# The elastic constant C12, elastic constant C44 and lattice parameter a of crystals of the CsCl type that contain indium

What follows is a table of 9 crystals of the CsCl type that contain indium together with their elastic constant C12, elastic constant C44 and lattice parameter a. The values are not measured but calculated, using PET-OMat-S as implemented in UPET 0.3.1. The column of mean atomic masses is derived from the formulae and does not depend on the calculations.

```
crystal,C12 (GPa),C44 (GPa),mean atomic mass (u),a (Å)
InPb,35.1,16,161,3.91
LiIn,23.4,30,61,3.41
LaIn,44.2,34,127,3.96
CaIn,34.4,34,77,3.87
InPt,122.2,39,155,3.32
GdIn,55.9,43,136,3.80
InNi,98.6,57,87,3.15
InRh,136.4,71,109,3.24
InCo,106.4,73,87,3.12
```

A tendency can be seen between the two properties, in that a higher elastic constant C44 usually comes with a smaller lattice parameter a. Compare LaIn and LiIn. Although the elastic constant C44 of LaIn is higher (34 GPa against 30 GPa), its lattice parameter a (3.96 Å) is larger than the 3.41 Å of LiIn.